The following table covers 9 crystals of space group Pmmn that contain arsenic. The lattice parameter a and formation energy given there were calculated in VASP 6.6.1 with PBE. I should add that the mean atomic mass comes from the formula, not from the calculations.

\begin{tabular}{lrrr}
\hline
crystal & a (Å) & mean atomic mass (u) & formation energy (eV/atom) \\
\hline
Al2AsP & 3.64 & 40 & -0.274 \\
DyMn8As2P3 & 3.53 & 60 & -0.496 \\
Cr2Ni6As3 & 3.59 & 62 & -0.153 \\
TbCo8As2P3 & 3.58 & 62 & -0.568 \\
Ni2GeAs & 3.67 & 66 & -0.283 \\
PrCo8As5 & 3.70 & 70 & -0.355 \\
DyNi8As5 & 3.70 & 72 & -0.381 \\
ErFe2Co6As5 & 3.68 & 72 & -0.333 \\
TbCr2As2 & 4.17 & 83 & -0.348 \\
\hline
\end{tabular}

There is a general tendency for the mean atomic mass to be higher where the lattice parameter a is larger. For Al2AsP and TbCo8As2P3 the tendency is reversed. The lattice parameter a is 3.64 Å for Al2AsP and 3.58 Å for TbCo8As2P3, while the mean atomic mass is 40 u and 62 u, so that the mean atomic mass of Al2AsP is lower despite its larger lattice parameter a. The largest lattice parameter a belongs to TbCr2As2 (4.17 Å), and the smallest lattice parameter a to DyMn8As2P3 (3.53 Å).